Crystals of space group C2/m: calculated mean nearest-neighbour distance and formation energy

The following table gives calculated values of mean nearest-neighbour distance and formation energy for 10 crystals of space group C2/m. The calculations were carried out in CP2K at the PBEsol level.

\begin{tabular}{lrr}
\hline
crystal & mean nearest-neighbour distance (Å) & formation energy (eV/atom) \\
\hline
Ca2TaBiO6 & 2.088 & -2.6426 \\
TaSeN & 2.126 & -0.7930 \\
GeSn & 2.780 & 0.0721 \\
Ta3AlCo8 & 2.450 & -0.3246 \\
Ta5NbRu6 & 2.690 & -0.3032 \\
Sr2TaBiO6 & 2.126 & -2.6539 \\
Ba2TaBiO6 & 2.170 & -2.6562 \\
HfNb3O8 & 2.040 & -2.7887 \\
HfSi3S8 & 2.300 & -0.6733 \\
ScBP2 & 2.063 & -0.6796 \\
\hline
\end{tabular}

The mean nearest-neighbour distance spans a range from 2.040 Å for HfNb3O8 up to 2.780 Å for GeSn. As a rule, though not without exceptions, the crystals with a larger mean nearest-neighbour distance are also those with a higher formation energy.

Not all crystals follow the trend, as Ba2TaBiO6 and ScBP2 show. The mean nearest-neighbour distance is larger for Ba2TaBiO6 (2.170 Å versus 2.063 Å), but the formation energy of Ba2TaBiO6, −2.6562 eV/atom, is lower than that of ScBP2, −0.6796 eV/atom. Along the series Ca2TaBiO6 2.088 Å, Sr2TaBiO6 2.126 Å, Ba2TaBiO6 2.170 Å, in which a single element is replaced by the next heavier member of its group, the mean nearest-neighbour distance rises at every step. With mean nearest-neighbour distance values of 2.040 Å and 2.063 Å, HfNb3O8 and ScBP2 are nearly equal in this respect, while their formation energy values, −2.7887 eV/atom and −0.6796 eV/atom, are clearly apart.